Below are band gap and effective hole mass for 6 crystals that contain yttrium. The values were computed with PBEsol, using FLEUR MaX-R8.1. The calculations use structures relaxed earlier with LDA. Mean atomic mass is fixed by the formula and is not a calculated quantity. Band gaps from PBEsol are usually underestimated relative to measurement.

| crystal | structure | mean atomic mass (u) | band gap (eV) | hole mass (mₑ) |
|---|---|---|---|---|
| YScAl2N4 | Pmmm | 30.5 | 0.583 | 0.30 |
| Y6AlInN8 | C2/m | 49.2 | 0.609 | 0.69 |
| Y6GaInN8 | C2/m | 51.9 | 0.736 | 0.58 |
| YNbO4 | P-4m2 | 41.0 | 1.648 | 1.17 |
| YTaO4 | P-4m2 | 55.6 | 2.352 | 1.28 |
| LaYAl2O6 | R32 | 37.8 | 4.508 | 0.98 |

In most cases, the larger the band gap, the larger the effective hole mass. One exception: Y6GaInN8, with band gap 0.736 eV, has an effective hole mass of 0.58 mₑ, while Y6AlInN8, with band gap 0.609 eV, has 0.69 mₑ. So Y6GaInN8 has the larger band gap but its effective hole mass is smaller.

LaYAl2O6 has the largest band gap in the table (4.508 eV), YScAl2N4 the smallest (0.583 eV). The 3 crystals that contain oxygen have a mean band gap of 2.836 eV, the others one of 0.643 eV.